Computed values of maximum atomic spin moment and maximum gap near the Fermi level for point defects in crystals that contain oxygen

The table below lists the maximum atomic spin moment and maximum gap near the Fermi level of 9 point defects in crystals that contain oxygen, all calculated with PBE0 in VASP 6.6.1. The structures themselves come from an earlier relaxation with PBEsol, not from the method used for the properties.

```
crystal	crystal structure	defect	max. spin moment of an atom (μB)	max. gap near the Fermi level (eV)
Li2O	antifluorite	Li vacancy, cell of 47 atoms	0.10	6.668
Y2Si2O7	C2/m	25% Al	0.56	5.412
LaLuO3	P3m1	11.1% Hf	0.08	5.030
KLaO2	R-3m	Ba-doped, cell of 28 atoms	0.13	4.981
YVO4	I4_1/amd	25% Cd	0.14	4.174
ZrHf3O8	Pmm2	Ta-doped, cell of 24 atoms	0.74	4.137
ScFeBi2O6	R3	Fe-on-Bi antisite (site 2 of 2), cell of 30 atoms	4.21	3.509
Zr2SiGeO8	I-4	Zr vacancy (site 2 of 2), cell of 23 atoms	0.69	2.582
Sr2HfTiO6	I4/m	8.33% N	0.60	2.445
```

The maximum gap near the Fermi level ranges from 2.445 eV for Sr2HfTiO6 with 8.33% N up to 6.668 eV for the Li vacancy in Li2O. A larger maximum atomic spin moment and a smaller maximum gap near the Fermi level tend to go together in these crystals, even if not every crystal fits the pattern. Not every pair follows this pattern. Compare Y2Si2O7 with 25% Al and Ba-doped KLaO2: Y2Si2O7 with 25% Al has the larger maximum atomic spin moment, 0.56 μB to 0.13 μB, and still its maximum gap near the Fermi level, 5.412 eV, is larger than the 4.981 eV of Ba-doped KLaO2. Comparing Ta-doped ZrHf3O8 with Sr2HfTiO6 with 8.33% N gives another counterexample. The maximum atomic spin moment of Ta-doped ZrHf3O8, at 0.74 μB, is larger than the 0.60 μB of Sr2HfTiO6 with 8.33% N, whereas its maximum gap near the Fermi level, at 4.137 eV, is larger than the 2.445 eV found for Sr2HfTiO6 with 8.33% N.